The table below lists the shear modulus, density and longitudinal speed of sound of 16 crystals that contain beryllium, calculated with PET-OMat-S in UPET 0.3.1.

| crystal | structure | shear modulus (GPa) | density (g/cm³) | longitudinal speed of sound (km/s) |
|---|---|---|---|---|
| Zn3BeS4 | P-43m | 39 | 3.71 | 5.839 |
| Be6TeSe5 | Cm | 50 | 4.38 | 5.586 |
| Zn4Be2Te3Se3 | Cm | 29 | 5.12 | 4.216 |
| Be2GeSnAs4 | I-4 | 42 | 4.90 | 4.924 |
| BeSnSe2 | R-3m | 14 | 5.72 | 3.775 |
| BeS | zinc blende | 65 | 2.35 | 8.738 |
| ZnBeS2 | P-4m2 | 45 | 3.34 | 6.480 |
| BeMoO4 | F-43m | 29 | 2.34 | 7.054 |
| BeAl2SiN4 | I-42m | 141 | 3.18 | 11.099 |
| Mg3Zn2BeCd2S8 | Cmm2 | 25 | 3.31 | 5.330 |
| Be6Te5Se | Cm | 41 | 4.90 | 4.797 |
| Zn2BeSe2S | P3m1 | 32 | 4.46 | 4.887 |
| CsBe4P3 | P4/mmm | 38 | 3.16 | 5.691 |
| ZnBe3SeS3 | R3m | 51 | 3.35 | 6.632 |
| BeTe | zinc blende | 39 | 4.99 | 4.659 |
| ZnBe3Se4 | P-43m | 44 | 4.49 | 5.310 |

The highest longitudinal speed of sound in the table is found for BeAl2SiN4 (11.099 km/s), and the lowest longitudinal speed of sound for BeSnSe2 (3.775 km/s). Density and longitudinal speed of sound run roughly against each other: the crystals with a higher density mostly have a lower longitudinal speed of sound. Exceptions exist, such as Zn3BeS4 compared with Mg3Zn2BeCd2S8. The density of Zn3BeS4 (3.71 g/cm³) is higher than that of Mg3Zn2BeCd2S8 (3.31 g/cm³), but its longitudinal speed of sound (5.839 km/s) is higher than 5.330 km/s. Although the density is nearly equal for BeAl2SiN4 (3.18 g/cm³) and CsBe4P3 (3.16 g/cm³), their longitudinal speed of sound differs clearly: 11.099 km/s against 5.691 km/s.

These results say nothing about whether all the crystals can be produced. Some of them are purely hypothetical.